# The minimum direct gaps of crystals of three elements

The following table gathers calculated minimum direct gaps for 8 crystals of three elements. The calculations were performed in CP2K at the PBEsol level. Before these calculations, the structures were relaxed using r2SCAN+D3(BJ). The mean atomic mass is not a result of the calculations but follows directly from the chemical formula.

| crystal | mean atomic mass (u) | minimum direct gap (eV) |
|---|---|---|
| PtSnS4 (P3m1) | 74 | 1.517 |
| AlPS4 (I222) | 31 | 2.570 |
| MgGeO3 (P4mm) | 29 | 2.533 |
| TeH3C4 (P2_1/c) | 22 | 1.921 |
| AlPO4 (I-42m) | 20 | 5.651 |
| CSO (R3m) | 20 | 4.796 |
| H3C4S (P2_1/c) | 10 | 2.631 |
| H3C4O (P2_1/c) | 8 | 2.800 |

The extremes of minimum direct gap are found in AlPO4 (5.651 eV) and PtSnS4 (1.517 eV). The minimum direct gap and the mean atomic mass broadly move in opposite directions: where the one is larger, the other is usually lower. The tendency does not hold for AlPS4 and TeH3C4. Although the minimum direct gap of AlPS4 is larger (2.570 eV as against 1.921 eV), its mean atomic mass of 31 u is higher than the 22 u of TeH3C4. Another case of this kind concerns AlPO4 and H3C4O. Although the minimum direct gap of AlPO4 is larger (5.651 eV, as opposed to 2.800 eV for H3C4O), its mean atomic mass is higher, namely 20 u against 8 u.